# Calculated band gaps of crystals that contain sulfur

For 8 crystals that contain sulfur, the band gaps were calculated with revPBE, using GPAW, and the results are collected in the following table. The calculations were performed on structures previously relaxed with PBEsol. The mean atomic mass is not a result of the calculations but follows directly from the chemical formula.

```
crystal,structure,mean atomic mass (u),band gap (eV)
LiCuBi2S6,R3,68.08,0.000
Hg2SeS,Pmc2_1,128.05,0.000
Pt4Te2Se3S3,Pm,114.05,0.000
OsAsS,P2_1/c,99.07,1.209
Y3AgTeSeS3,P-6,75.26,1.780
Na6LiCuS4,C2/m,28.06,2.331
Sr2SeSO6,Pm,38.23,3.836
Li8SeS3,Pm-3m,19.22,4.169
```

If the crystals are compared pairwise, the one with the larger band gap mostly has the lower mean atomic mass. Exceptions do occur. For OsAsS, a band gap of 1.209 eV is found together with a mean atomic mass of 99.07 u, and for LiCuBi2S6, a band gap of 0.000 eV together with a mean atomic mass of 68.08 u. Thus OsAsS has the larger band gap, but its mean atomic mass is higher.